## Table of electron affinity, ionisation energy and band gap for films with (010) faces

Below you'll find 7 films with (010) faces with their electron affinity, ionisation energy and band gap. These are calculated values. The method was HSE06, run in the unnamed plane-wave code. The crystal structures had been relaxed beforehand with r2SCAN, a different method from the one used here.

| crystal | crystal structure | film | electron affinity (eV) | ionisation energy (eV) | band gap (eV) |
|---|---|---|---|---|---|
| Sc2InN3(010) | Immm | 6.9 Å | 2.17 | 4.499 | 2.330 |
| ZnHg2Te3(010) | Imm2 | 6.7 Å | 3.69 | 5.432 | 1.740 |
| Cu2GeS3(010) | Imm2 | 5.5 Å | 4.60 | 5.538 | 0.941 |
| CuPbAsO4(010) | P-1 | 11.4 Å | 3.07 | 6.389 | 3.322 |
| In3BiS6(010) | P2_1/m | 3.9 Å | 3.92 | 6.766 | 2.845 |
| NbVO5(010) | Cm | 7.4 Å | 4.62 | 8.087 | 3.465 |
| LiCoF4(010) | P2_1/c | 4.8 Å | 6.19 | 10.309 | 4.115 |

Crystals with a higher ionisation energy mostly have a larger band gap as well. It is a tendency, not a strict rule. Compare Cu2GeS3(010) with Sc2InN3(010). Cu2GeS3(010) has the higher ionisation energy of the two, 5.538 eV against 4.499 eV. Its band gap is still smaller, 0.941 eV against 2.330 eV. LiCoF4(010) comes out with the highest ionisation energy, 10.309 eV. At the other end is Sc2InN3(010), with 4.499 eV.